### Mean nearest-neighbour distance and surface energy of films that contain carbon

We calculated the mean nearest-neighbour distance and surface energy of 14 films that contain carbon. The method was PBEsol. The program was VASP 6.6.1. The results are collected in the table below.

\begin{tabular}{lrrrr}
\hline
crystal & crystal structure & film & mean nearest-neighbour distance (Å) & surface energy (J/m²) \\
\hline
Si4GeC(010) & Cm & 7.1 Å & 2.022 & 1.33 \\
CaC2(010) & C2/c & 8.2 Å & 1.667 & 0.92 \\
Hf4CN3(11-20) & R-3m & 4.8 Å & 2.190 & 3.41 \\
Si3SnC4(11-20) & P3m1 & 6.4 Å & 1.847 & 2.20 \\
Si3C(11-20) & R3m & 9.9 Å & 2.000 & 0.97 \\
MgBC(11-20) & P-6m2 & 10.0 Å & 1.870 & 1.74 \\
Si2Ge2SnC(100) & Imm2 & 7.5 Å & 2.083 & 1.20 \\
WSiC2(11-20) & P3m1 & 4.6 Å & 1.865 & 2.24 \\
Ti2AlC(11-20) & P6\_3/mmc & 6.1 Å & 2.193 & 2.64 \\
HfTaNbC3(010) & Imm2 & 6.7 Å & 2.176 & 1.76 \\
LaC2(001) & I4/mmm & 6.5 Å & 1.690 & 0.88 \\
TiTaC2(11-20) & R-3m & 4.6 Å & 2.129 & 3.99 \\
TiC(001) & rock salt & 8.6 Å & 2.105 & 1.91 \\
ScNbC2(11-20) & R-3m & 7.9 Å & 2.155 & 3.25 \\
\hline
\end{tabular}

The surface energy is highest for TiTaC2(11-20). Its value is 3.99 J/m². The surface energy is lowest for LaC2(001). Its value is 0.88 J/m². The mean nearest-neighbour distance and the surface energy tend to move together. Where the mean nearest-neighbour distance is larger, the surface energy is usually higher too. A few crystals may not follow this. Not every crystal follows this trend. Compare Si2Ge2SnC(100) with Si3SnC4(11-20). Si2Ge2SnC(100) has the larger mean nearest-neighbour distance of the two, 2.083 Å against 1.847 Å. Yet its surface energy is lower, 1.20 J/m² against 2.20 J/m². The same kind of exception appears with Si4GeC(010) and WSiC2(11-20). With 2.022 Å, Si4GeC(010) has the larger mean nearest-neighbour distance of the two, since WSiC2(11-20) has 1.865 Å. Its surface energy, however, is lower. It is 1.33 J/m² for Si4GeC(010) and 2.24 J/m² for WSiC2(11-20).